# Table of sheets that contain selenium with electron affinity and ionisation energy

The numbers below are calculated, not measured: electron affinity and ionisation energy for 7 sheets that contain selenium, obtained with LDA in GPAW with local orbitals. Before these calculations, the structures had been relaxed with a different method, PBE+D3(BJ).

| crystal | form | electron affinity (eV) | ionisation energy (eV) |
|---|---|---|---|
| GaSe | single layer | 3.94 | 5.8 |
| Sb2TeSe2 | single layer | 4.69 | 5.5 |
| InSe | 2 layers | 4.76 | 5.7 |
| GaInSeS | 2 layers | 4.86 | 5.9 |
| PtSnSe2S2 | single layer | 4.94 | 6.1 |
| SnSeS | 4 layers | 5.23 | 5.9 |
| HfSeS | 2 layers | 5.47 | 6.0 |

On the whole, electron affinity and ionisation energy rise together here. Where the electron affinity is larger, the ionisation energy is usually higher as well. For Sb2TeSe2 and GaSe, the electron affinity is 4.69 eV and 3.94 eV, and the ionisation energy is 5.5 eV and 5.8 eV. Here the crystal with the larger electron affinity has the lower ionisation energy, against the tendency. In this set, PtSnSe2S2 has the highest ionisation energy, 6.1 eV, and Sb2TeSe2 the lowest, 5.5 eV.